Calculated electron affinity, ionisation energy and minimum direct gap of films with (110) faces that contain iodine

The calculations used r2SCAN in VASP and cover 8 films with (110) faces that contain iodine. For each, the table gives the electron affinity, ionisation energy and minimum direct gap.

```
crystal       crystal structure    film  electron affinity (eV)  ionisation energy (eV)  minimum direct gap (eV)
NaI(110)              rock salt  11.3 Å                   1.923                    5.85                     3.92
TlPbI3(110)                Cmcm   4.4 Å                   4.395                    6.31                     1.91
RbKIBr(110)              P4/mmm  13.8 Å                   1.297                    6.03                     4.73
Cs2IBr(110)              P4/mmm  12.4 Å                   0.978                    5.33                     4.36
CuI(110)            zinc blende  19.0 Å                   2.938                    4.81                     1.87
Rb2ICl(110)              P4/mmm   5.8 Å                   1.134                    5.60                     4.46
TlI(110)              CsCl type   5.9 Å                   3.365                    5.77                     2.82
CsTlICl(110)               P4mm  13.7 Å                   1.734                    5.18                     3.45
```

- Across the table, the electron affinity spans from 0.978 eV for Cs2IBr(110) up to 4.395 eV for TlPbI3(110).
- There is a tendency for the minimum direct gap to be smaller where the electron affinity is larger.
- RbKIBr(110) and Cs2IBr(110) run against this tendency. RbKIBr(110) has the larger electron affinity of the two (1.297 eV against 0.978 eV), yet its minimum direct gap is larger (4.73 eV against 4.36 eV).